# Calculated work function and density of states near the Fermi level of films that contain osmium

The table lists the work function and density of states near the Fermi level of 7 films that contain osmium, which we calculate with r2SCAN in VASP.

| crystal | crystal structure | film | work function (eV) | DOS within 0.2 eV of the Fermi level (states/eV per atom) |
|---|---|---|---|---|
| YOs2(10-10) | P6_3/mmc | 4.5 Å | 3.070 | 1.269 |
| ScOs2(10-10) | P6_3/mmc | 13.4 Å | 3.624 | 1.046 |
| Cd3Os4Si3(100) | C2/m | 21.0 Å | 3.829 | 0.682 |
| ZrOs2(10-10) | P6_3/mmc | 9.0 Å | 3.984 | 1.063 |
| LaOs2Si2(100) | I4/mmm | 4.2 Å | 4.084 | 1.023 |
| ThOsSi3(100) | I4mm | 8.4 Å | 4.110 | 0.493 |
| ThOs2Si2(100) | I4/mmm | 8.4 Å | 4.323 | 0.628 |

The density of states near the Fermi level ranges from 0.493 states/eV per atom for ThOsSi3(100) to 1.269 states/eV per atom for YOs2(10-10). As a tendency, the table pairs a higher density of states near the Fermi level with a smaller work function. The tendency does not hold for ZrOs2(10-10) and ScOs2(10-10). Although ZrOs2(10-10) has the higher density of states near the Fermi level of the two, 1.063 states/eV per atom against 1.046 states/eV per atom, its work function of 3.984 eV is larger than the 3.624 eV of ScOs2(10-10). Among the crystals that contain silicon, 4 in all, the mean density of states near the Fermi level is 0.707 states/eV per atom. For the rest it is 1.126 states/eV per atom.